Point defects in crystals that contain cobalt, calculated maximum shift of a host atom, outward shift of the neighbours and defect formation energy

The table lists the maximum shift of a host atom, outward shift of the neighbours and defect formation energy of 8 point defects in crystals that contain cobalt, calculated with MACE-MPA-0 in MACE.

\begin{tabular}{lrrrrr}
\hline
crystal & crystal structure & defect & max. shift of a host atom (Å) & mean outward shift of neighbours (Å) & defect formation energy (eV) \\
\hline
ZnCo3Si5 & P3m1 & Si-on-Zn antisite, cell of 36 atoms & 0.107 & -0.04 & -1.077 \\
Al5Co2 & P6\_3/mmc & Co-on-Al antisite (next to 8 Al and 4 Co), cell of 28 atoms & 0.170 & -0.06 & -0.181 \\
CoNi3Si8 & Pm-3m & Si vacancy, cell of 23 atoms & 0.094 & 0.04 & 1.135 \\
Fe3CoNi8 & Cmmm & Ni vacancy (site 1 of 3), cell of 23 atoms & 0.061 & -0.03 & 1.796 \\
FeCoB2 & Pmn2\_1 & Co-on-B antisite (site 2 of 2), cell of 32 atoms & 0.216 & 0.06 & 2.930 \\
Co4Si3Ge & R3 & Ge-on-Co antisite (next to 6 Co, 1 Ge and 6 Si), cell of 32 atoms & 0.241 & 0.06 & 3.660 \\
Ti4Co7Ge6 & Im-3m & Ge-on-Co antisite (6-fold site), cell of 34 atoms & 0.105 & 0.11 & 3.681 \\
CeCo2Si2 & I4/mmm & Ce vacancy, cell of 24 atoms & 0.037 & 0.00 & 4.268 \\
\hline
\end{tabular}

As a rule, the outward shift of the neighbours is larger where the defect formation energy is higher. The tendency fails for the Ce vacancy in CeCo2Si2 compared with the Co-on-B antisite in FeCoB2: defect formation energy 4.268 eV against 2.930 eV, yet outward shift of the neighbours 0.00 Å against 0.06 Å, so its outward shift of the neighbours is smaller despite its higher defect formation energy. Of these crystals, the Ge-on-Co antisite in Ti4Co7Ge6 has the largest outward shift of the neighbours, at 0.11 Å, and the Co-on-Al antisite in Al5Co2 the smallest outward shift of the neighbours, at -0.06 Å. All defects are neutral. Their energies are for atoms exchanged with the pure elements.